## Calculated density of states near the Fermi level and Fermi velocity for crystals of the NiAs type

We calculated the density of states near the Fermi level and Fermi velocity of 8 crystals of the NiAs type with LDA in GPAW, and the table collects the results. The structures used here had first been relaxed with r2SCAN. The formula alone fixes the mean atomic mass, so this column is not a calculated result.

| crystal | DOS within 0.2 eV of the Fermi level (states/eV per atom) | mean atomic mass (u) | mean Fermi velocity (×10⁵ m/s) |
|---|---|---|---|
| CoCu | 1.05 | 61.24 | 3.067 |
| CoNi | 1.05 | 58.81 | 3.161 |
| BP | 0.27 | 20.89 | 10.473 |
| NiS | 0.65 | 45.38 | 3.605 |
| NiTe | 0.61 | 93.15 | 4.976 |
| NiSe | 0.63 | 68.83 | 4.412 |
| ZnSe | 0.18 | 72.18 | 3.466 |
| CoTe | 0.83 | 93.27 | 3.450 |

Among these crystals, CoCu has the lowest Fermi velocity, 3.067 ×10⁵ m/s, while that of BP is highest, 10.473 ×10⁵ m/s. A higher Fermi velocity tends to go with a lower density of states near the Fermi level in this table. NiTe and ZnSe go against this tendency: NiTe has the higher Fermi velocity (4.976 ×10⁵ m/s against 3.466 ×10⁵ m/s), yet its density of states near the Fermi level, 0.61 states/eV per atom, is higher than that of ZnSe, 0.18 states/eV per atom. Of the crystals listed, 3 contain cobalt. Their mean Fermi velocity is 3.226 ×10⁵ m/s, compared with 5.386 ×10⁵ m/s for the others. With Fermi velocities of 3.466 ×10⁵ m/s and 3.450 ×10⁵ m/s, ZnSe and CoTe are almost equal in this respect. Their densities of states near the Fermi level, 0.18 states/eV per atom and 0.83 states/eV per atom, are not.